**Computed gap between filled and empty levels and maximum atomic spin moment for a set of point defects in crystals that contain tantalum**

The following values of gap between filled and empty levels and maximum atomic spin moment for 7 point defects in crystals that contain tantalum are calculated, not measured. The calculations used HSE06 as implemented in VASP. The crystal structures were relaxed beforehand with PBEsol.

```
crystal,crystal structure,defect,gap between filled and empty levels (eV),max. spin moment of an atom (μB)
Li16TaNbP8O,R3,"Li vacancy (site 3 of 8), cell of 26 atoms",0.00,0.1
Rb2KTaO8,I-42m,"Rb vacancy, cell of 23 atoms",0.00,0.1
Ta2O5,Pbam,"Zr-doped, cell of 28 atoms",0.00,0.1
Ba4Ta2O9,P6_3/m,"Ba vacancy (site 3 of 3), cell of 29 atoms",0.83,0.3
YTaO4,P2_1,"N-doped, cell of 24 atoms",2.49,0.5
LuScTa2O8,P2,"Ir-doped, cell of 24 atoms",1.43,1.2
LiTaO3,R3c,"Rh-doped, cell of 40 atoms",2.52,1.7
```

As a rule, though not always, a larger gap between filled and empty levels comes with a larger maximum atomic spin moment. N-doped YTaO4 and Ir-doped LuScTa2O8 run against this trend. The gap between filled and empty levels of N-doped YTaO4 is larger (2.49 eV versus 1.43 eV), while its maximum atomic spin moment is smaller (0.5 μB versus 1.2 μB).